Results on maximum zone-centre phonon frequency without LO shift, minimum optical phonon frequency and Fermi velocity for crystals of space group I4/mmm

Listed here are 9 crystals of space group I4/mmm with their maximum zone-centre phonon frequency without LO shift, minimum optical phonon frequency and Fermi velocity, each obtained from a PBE calculation in CP2K.

```
crystal  max. phonon at Γ, no LO shift (cm⁻¹)  min. optical phonon at Γ (cm⁻¹)  mean Fermi velocity (×10⁵ m/s)
ZrSi2                                  276.39                           162.57                           4.642
TaRe2                                  197.98                           122.59                           6.348
ZrH2                                  1292.51                          1014.53                           4.410
Al2Co                                  457.29                           235.51                           3.155
WGe2                                   261.01                           162.08                           4.637
Pd2Si                                  314.00                           156.76                           7.013
Hf2Ag                                  155.85                           105.06                           4.537
Al3Mo                                  366.27                           190.19                           3.226
VAl3                                   378.44                           214.61                           2.147
```

The highest Fermi velocity in the table belongs to Pd2Si, at 7.013 ×10⁵ m/s, and the lowest to VAl3, at 2.147 ×10⁵ m/s. Where the minimum optical phonon frequency is higher, the Fermi velocity is usually lower. Against this trend, ZrSi2 has a higher minimum optical phonon frequency than Hf2Ag (162.57 cm⁻¹ and 105.06 cm⁻¹), but its Fermi velocity of 4.642 ×10⁵ m/s is higher than the 4.537 ×10⁵ m/s of Hf2Ag. The 3 crystals that contain aluminium have a mean Fermi velocity of 2.843 ×10⁵ m/s, and the others one of 5.264 ×10⁵ m/s.